# Computed static permittivity, entropy at 298 K and elastic constant C12 of crystals that contain tellurium

Here are the static permittivity, entropy at 298 K and elastic constant C12 for 7 crystals that contain tellurium. All values were calculated with PBEsol, using Quantum ESPRESSO.

| crystal | structure | static relative permittivity | entropy at 298 K (J/(K·mol of atoms)) | C12 (GPa) |
|---|---|---|---|---|
| Be2TeSe | I-42d | 8 | 24.18 | 46 |
| BeTe | zinc blende | 9 | 26.33 | 41 |
| MgTe | wurtzite | 8 | 39.23 | 31 |
| Na2Te | antifluorite | 8 | 41.62 | 13 |
| MgCdTe2 | P-4m2 | 10 | 43.18 | 24 |
| SrTe | rock salt | 12 | 45.77 | 10 |
| Rb2Te | antifluorite | 6 | 55.66 | 9 |

The lowest elastic constant C12 belongs to Rb2Te, at 9 GPa. The highest belongs to Be2TeSe, at 46 GPa. As a rule, a higher elastic constant C12 goes with a lower entropy at 298 K in this table, with some exceptions. This does not hold for MgCdTe2 and Na2Te. Although MgCdTe2 has a higher elastic constant C12, 24 GPa against 13 GPa, its entropy at 298 K of 43.18 J/(K·mol of atoms) is higher than the 41.62 J/(K·mol of atoms) of Na2Te.